We used PySCF 2.15.1 with PBEsol to calculate the densities of states near the Fermi level of 6 crystals that contain silver. The table shows the values. Before these calculations, the structures were relaxed with PBE. The column for mean atomic mass is derived from the formula alone.

```
crystal,structure,DOS within 0.2 eV of the Fermi level (states/eV per atom),mean atomic mass (u)
AlAg,R-3m,0.289,67.4
LiAg2,P-3m1,0.285,74.2
GdAgHgPt,F-43m,0.502,165.2
InAgSn,P3m1,0.434,113.8
ZnAg,CsCl type,0.249,86.6
CdAg2,Immm,0.297,109.4
```

GdAgHgPt has the highest density of states near the Fermi level, at 0.502 states/eV per atom, and ZnAg the lowest, at 0.249 states/eV per atom. There is a tendency for the mean atomic mass to increase with the density of states near the Fermi level. The tendency does not hold for AlAg and ZnAg. Although the density of states near the Fermi level of AlAg is higher (0.289 states/eV per atom against 0.249 states/eV per atom), its mean atomic mass is lower (67.4 u against 86.6 u).